### Calculated densities of states near the Fermi level for crystals that contain nickel

For 10 crystals that contain nickel, the densities of states near the Fermi level were calculated with SCAN, using VASP. The results are collected in the table that follows. The geometries were not optimised in these calculations but taken from an earlier relaxation with PBEsol. Unlike the other columns, the mean atomic mass was not calculated but derived from each formula.

| crystal | structure | DOS within 0.2 eV of the Fermi level (states/eV per atom) | mean atomic mass (u) |
|---|---|---|---|
| NiRuMo6 | Pm-3 | 1.1 | 92 |
| ZrNiSi2 | Pmn2_1 | 0.3 | 52 |
| Al3NiPt | P3m1 | 0.2 | 67 |
| CoNiRu | P2_1/m | 1.0 | 73 |
| Al7Ni | P-6m2 | 0.4 | 31 |
| NiAs2 | Pnnm | 0.4 | 70 |
| Ni2Ir4Ge3 | Amm2 | 0.6 | 123 |
| NiS | R3m | 0.4 | 45 |
| Al2Ni2CuPt | P-4m2 | 0.6 | 72 |
| NiCu4 | R-3m | 0.5 | 63 |

The density of states near the Fermi level ranges from 0.2 states/eV per atom for Al3NiPt to 1.1 states/eV per atom for NiRuMo6. There is a general tendency for the mean atomic mass to be higher where the density of states near the Fermi level is higher. The trend fails for Al7Ni against Al3NiPt: Al7Ni leads in density of states near the Fermi level (0.4 states/eV per atom against 0.2 states/eV per atom), but its mean atomic mass is lower (31 u against 67 u). A further departure from the trend concerns NiCu4 and NiAs2. Although the density of states near the Fermi level of NiCu4 is higher, at 0.5 states/eV per atom compared with 0.4 states/eV per atom, its mean atomic mass is lower, with 63 u against 70 u for NiAs2.